All values below are calculated results, not measurements: density of states near the Fermi level and net spin moment per atom of 6 crystals that contain nitrogen, obtained with WC using Quantum ESPRESSO. Structures were not relaxed at this level but taken from a PBEsol relaxation.

\begin{tabular}{lrrr}
\hline
crystal & structure & DOS within 0.2 eV of the Fermi level (states/eV per atom) & net moment per atom (μB) \\
\hline
Fe3ReN & Pm-3m & 1.39 & 0.9 \\
Fe3NiN & Pm-3m & 1.00 & 1.6 \\
KVCuN2 & P-4m2 & 0.38 & 0.2 \\
TiFe3N & Pm-3m & 0.77 & 0.3 \\
TiN & WC type & 0.69 & 0.2 \\
MnN & wurtzite & 0.79 & 0.6 \\
\hline
\end{tabular}

Mean net spin moment per atom: 0.9 μB for the 3 crystals that contain iron, 0.3 μB for the remaining ones. As a rule, net spin moment per atom and density of states near the Fermi level go up together here: a larger net spin moment per atom mostly comes with a higher density of states near the Fermi level. Fe3NiN and Fe3ReN do not fit the tendency. The net spin moment per atom of Fe3NiN is larger (1.6 μB against 0.9 μB), while its density of states near the Fermi level is lower (1.00 states/eV per atom against 1.39 states/eV per atom).